### Band gap and effective hole mass of crystals of three elements

The following table contains calculated values of band gap and effective hole mass for 12 crystals of three elements. The calculations were carried out in Quantum ESPRESSO with LDA. A different method, r2SCAN, had been used to relax the crystal structures before these calculations were made. Unlike the other values, the mean atomic mass is not a calculated result. It is taken from the formula. Band gaps calculated with LDA are usually smaller than measured ones.

```
crystal  structure  band gap (eV)  mean atomic mass (u)  hole mass (mₑ)
Hf3SiO8       Immm           2.69                    58             1.7
TaSbO5        P2/m           0.82                    55             1.5
HfSiO4       P-3m1           3.79                    45             1.3
Ag2GeS3     Cmc2_1           0.38                    64             0.9
ScInN2         R3m           1.21                    47             0.9
ZrWO5           Pm           0.71                    51             1.9
Si2SnC3     P6_3mc           1.05                    35             0.6
Y2H2C        I-4m2           0.40                    38             0.5
TlGeI3         R3m           0.97                   132             0.2
Al4AsP3         Pm           1.60                    34             0.4
MgCdO2        Pmmn           1.02                    42             1.3
TiSiO4       P-3m1           3.23                    23             1.1
```

From these values, no clear connection between effective hole mass and mean atomic mass can be drawn. The effective hole mass ranges from 0.2 mₑ for TlGeI3 to 1.9 mₑ for ZrWO5. A mean effective hole mass of 1.5 mₑ is found for the 6 crystals that contain oxygen, and one of 0.6 mₑ for all the others.